### Table of mean nearest-neighbour distances for crystals of space group Imm2 that contain tin

Calculations with PBE in VASP 6.6.1 gave mean nearest-neighbour distances for 13 crystals of space group Imm2 that contain tin. The table collects the results. The mean atomic mass is not a calculated result. It follows from the formula.

\begin{tabular}{lrr}
\hline
crystal & mean nearest-neighbour distance (Å) & mean atomic mass (u) \\
\hline
ScSn2BiO6 & 2.0915 & 59 \\
Si2GeSnO8 & 1.8172 & 31 \\
Ta2Sn2Pb4O13 & 2.0861 & 78 \\
GeSn3C2 & 2.2244 & 75 \\
Ge5Sn & 2.5220 & 80 \\
Mg6SiGeSn & 2.7871 & 41 \\
SnSiO4 & 1.7045 & 35 \\
VSi4SnC4 & 2.0070 & 33 \\
Ge2SnTe2Se & 2.8296 & 100 \\
Ge4Sn & 2.5373 & 82 \\
Si2Sn & 2.4539 & 58 \\
ZrTi2SnO8 & 1.9841 & 36 \\
Hf2Si4SnPbO16 & 1.8502 & 44 \\
\hline
\end{tabular}

The mean nearest-neighbour distance is largest for Ge2SnTe2Se (2.8296 Å). It is smallest for SnSiO4 (1.7045 Å). In most pairs of crystals, the one with the larger mean nearest-neighbour distance also has the higher mean atomic mass. One exception is Mg6SiGeSn. Its mean nearest-neighbour distance of 2.7871 Å exceeds the 2.0861 Å of Ta2Sn2Pb4O13. Its mean atomic mass, 41 u, is nevertheless lower than the 78 u of Ta2Sn2Pb4O13. The crystals Mg6SiGeSn and Ge2SnTe2Se have nearly the same mean nearest-neighbour distance, 2.7871 Å and 2.8296 Å. Their mean atomic mass differs clearly, with 41 u for Mg6SiGeSn and 100 u for Ge2SnTe2Se.